## How titanium vacancies compare: outward shift of the neighbours, density of states near the Fermi level and maximum shift of a host atom

Here are 11 titanium vacancies with their outward shift of the neighbours, density of states near the Fermi level and maximum shift of a host atom. None of these numbers were measured. They come from PBEsol calculations run in VASP.

| crystal | crystal structure | defect | mean outward shift of neighbours (Å) | DOS within 0.4 eV of the Fermi level (states/eV per atom) | max. shift of a host atom (Å) |
|---|---|---|---|---|---|
| Hf2TiC3 | P-3m1 | Ti vacancy, cell of 23 atoms | 0.08 | 0.3 | 0.1 |
| Hf2Ti2CN3 | R3m | Ti vacancy (next to 3 C and 3 N), cell of 31 atoms | 0.08 | 0.3 | 0.1 |
| Ti2CN | R-3m | Ti vacancy, cell of 27 atoms | 0.07 | 0.2 | 0.1 |
| Ti2AlN | P6_3/mmc | Ti vacancy, cell of 31 atoms | 0.07 | 0.4 | 0.1 |
| TiTa3C4 | Cmmm | Ti vacancy, cell of 31 atoms | 0.06 | 0.3 | 0.1 |
| Ti4CN3 | Pm-3m | Ti vacancy (next to 2 C and 4 N), cell of 31 atoms | 0.04 | 0.3 | 0.1 |
| TiAl | WC type | Ti vacancy, cell of 35 atoms | 0.03 | 1.0 | 0.1 |
| Ti5Sn3 | P6_3/mcm | Ti vacancy (15-fold site), cell of 31 atoms | 0.00 | 0.9 | 0.3 |
| TiPt | Pmma | Ti vacancy, cell of 31 atoms | -0.06 | 1.0 | 0.3 |
| Ti3TaSi4 | Pmmm | Ti vacancy (site 1 of 3), cell of 31 atoms | -0.07 | 0.6 | 0.1 |
| TiSi | Pnma | Ti vacancy, cell of 31 atoms | -0.10 | 0.5 | 0.1 |

As a rule, the density of states near the Fermi level goes down as the outward shift of the neighbours goes up. It is a tendency, not a law. Not every crystal fits. The Ti vacancy in TiAl has a larger outward shift of the neighbours than the Ti vacancy in TiSi, 0.03 Å against -0.10 Å. Yet its density of states near the Fermi level is higher, 1.0 states/eV per atom against 0.5 states/eV per atom. On average, the outward shift of the neighbours is 0.07 Å for the 5 crystals that contain carbon, and -0.02 Å for the others.